The table below lists the band gaps of 10 crystals of space group R3m, which I calculated with HSE06+D3(BJ)-ATM in the unnamed code. The crystal structures had been relaxed with PBE before these calculations. The mean atomic mass was derived from the formula rather than from the runs. Calculations of this kind did not show whether all of these crystals can be made, and some of them exist only on paper.

\begin{tabular}{lrr}
\hline
crystal & mean atomic mass (u) & band gap (eV) \\
\hline
AlInO3 & 37.96 & 3.7 \\
InGaZnO4 & 44.85 & 2.8 \\
GaInO3 & 46.51 & 2.8 \\
Si2SnC & 46.72 & 0.3 \\
MgZn2Cd2S5 & 54.02 & 2.6 \\
AlGaIn5N7 & 54.92 & 0.9 \\
Al3In2Sb5 & 91.94 & 1.0 \\
ZnCdTeSe & 96.09 & 1.5 \\
GaInSb2 & 107.02 & 0.0 \\
CdHgTeS & 118.16 & 0.0 \\
\hline
\end{tabular}

There was a general tendency for a larger band gap to go with a lower mean atomic mass. ZnCdTeSe and Si2SnC did not fit this. The band gap of ZnCdTeSe was larger (1.5 eV against 0.3 eV), but its mean atomic mass was higher, 96.09 u against 46.72 u.